Survey of volume per atom and density across crystals that contain platinum

For 16 crystals that contain platinum, the volume per atom and density were calculated with PBE using VASP 6.6.1, and the results are collected in the table below.

```
crystal    structure  volume per atom (Å³)  density (g/cm³)
BePt3     Cu3Au type                  14.1             17.5
RbPt3     Cu3Au type                  19.2             14.5
PtBi       NiAs type                  23.6             14.2
PtGe       CsCl type                  16.2             13.7
PtGe          P4/mmm                  16.2             13.7
Pt2Se         P4/nmm                  18.9             13.7
Pt3Se2        P4/mmm                  22.9             10.8
PtS         P4_2/mmc                  19.0              9.9
PtGe3          Pm-3n                  17.9              9.6
Ta2PtS4         Cmmm                  17.2              9.5
Pd3PtSe4      P4_2/m                  20.6              8.4
Al2Pt           Pbam                  16.8              8.2
PtB5           P-62m                   8.8              7.8
NaPtI3        P4/mbm                  33.2              6.0
PtSi3Ge2        Cmmm                  20.4              5.8
Al6Pt         P6/mmm                  20.9              4.1
```

At 33.2 Å³, the volume per atom of NaPtI3 exceeds that of every other entry, and at 8.8 Å³, the volume per atom of PtB5 is below all the rest. Within this set, knowing the density of a crystal says little about its volume per atom. To obtain density in g/cm³, the mean atomic mass in u is divided by the volume per atom in Å³ and the quotient multiplied by 1.6605.